Computed values for crystals of space group C2/m: mean nearest-neighbour distance and density

The following table gives calculated values for 9 crystals of space group C2/m: the mean nearest-neighbour distance and density, obtained with PBE in VASP. The mean atomic mass in the table is fixed by the formula of each crystal, so no calculation is needed for it.

```
crystal     mean nearest-neighbour distance (Å)  density (g/cm³)  mean atomic mass (u)
YIn3N4                                    2.332              7.5                  61.2
Se                                        2.678              5.7                  79.0
GeSb2Te4                                  2.988              6.5                 118.1
PtTe2                                     2.724              9.6                 150.1
YSc2N3                                    2.278              4.8                  36.8
Co3Pd2PtO6                                1.936              8.9                  56.7
Y9Sc2InN12                                2.380              5.8                  48.9
MgAg                                      2.869              5.8                  66.1
Li2AlGaO4                                 1.993              4.1                  21.8
```

Of the crystals in the table, GeSb2Te4 has the largest mean nearest-neighbour distance (2.988 Å) and Co3Pd2PtO6 has the smallest mean nearest-neighbour distance (1.936 Å). As a tendency, a higher mean atomic mass goes with a larger mean nearest-neighbour distance. A few crystals may depart from it. Not every pair follows the tendency. Co3Pd2PtO6 has the higher mean atomic mass (56.7 u, compared with 36.8 u for YSc2N3), yet its mean nearest-neighbour distance is smaller (1.936 Å, compared with 2.278 Å).

Calculations of this kind do not show whether all of these crystals can be made, and some of them exist only on paper.